## Calculated values: linear thermal expansion coefficient at 300 K, Grüneisen parameter, lattice parameter a and entropy at 298 K of crystals of the Cu3Au type that contain indium

The table lists the linear thermal expansion coefficient at 300 K, Grüneisen parameter, lattice parameter a and entropy at 298 K of 7 crystals of the Cu3Au type that contain indium, calculated with PBEsol in Quantum ESPRESSO 7.5.

```
crystal  linear thermal expansion at 300 K (×10⁻⁶/K)  Grüneisen parameter at 300 K  a (Å)  entropy at 298 K (J/(K·mol of atoms))
LaIn3                                          16.67                          1.86   4.70                                     47
YIn3                                           17.29                          1.89   4.56                                     44
ScIn3                                          18.81                          2.01   4.45                                     42
InPd3                                          11.98                          2.41   3.97                                     38
Al3In                                          26.94                          2.45   4.21                                     37
InAg3                                          19.83                          2.70   4.14                                     45
InAu3                                          22.37                          4.16   4.15                                     52
```

InAu3 shows the largest Grüneisen parameter in the table (4.16), while LaIn3 shows the smallest Grüneisen parameter (1.86). As the Grüneisen parameter increases, the lattice parameter a tends to decrease. InAu3 has a larger Grüneisen parameter than InPd3 (4.16 against 2.41), yet its lattice parameter a is larger, at 4.15 Å against 3.97 Å. Along the series ScIn3 2.01, YIn3 1.89, LaIn3 1.86, in which a single element descends one group, each step gives a lower value of the Grüneisen parameter.